For 6 point defects in crystals that contain gallium, the table gives the change in volume per atom, distance to the site's neighbours and maximum gap near the Fermi level as obtained from PBE calculations carried out with Quantum ESPRESSO.

| crystal | crystal structure | defect | change in volume (%) | mean distance to neighbours (Å) | max. gap near the Fermi level (eV) |
|---|---|---|---|---|---|
| GaAlN2 | P3m1 | Pb-doped, cell of 36 atoms | 3.349 | 2.256 | 1.39 |
| AlGa2N3 | Cm | 16.7% C | 2.084 | 2.011 | 1.38 |
| GaP | zinc blende | S-doped, cell of 32 atoms | 1.077 | 2.478 | 1.33 |
| Al2GaN3 | P6_3mc | 16.7% O | 2.737 | 2.047 | 1.06 |
| GaIn2P3 | P3m1 | Mg-doped, cell of 24 atoms | -0.755 | 2.512 | 0.52 |
| GaInN2 | R-3m | Si-doped, cell of 28 atoms | 0.410 | 1.982 | 0.49 |

The largest maximum gap near the Fermi level in the table belongs to Pb-doped GaAlN2 (1.39 eV), the smallest to Si-doped GaInN2 (0.49 eV). Crystals with a larger change in volume per atom tend to have a larger maximum gap near the Fermi level as well, although the trend is not without exceptions. An exception is found in Al2GaN3 with 16.7% O and AlGa2N3 with 16.7% C, where the crystal with the larger change in volume per atom, Al2GaN3 with 16.7% O (2.737 % against 2.084 %), has the smaller maximum gap near the Fermi level, 1.06 eV against 1.38 eV. The 3 crystals that contain aluminium have a mean maximum gap near the Fermi level of 1.28 eV, compared with 0.78 eV for the rest.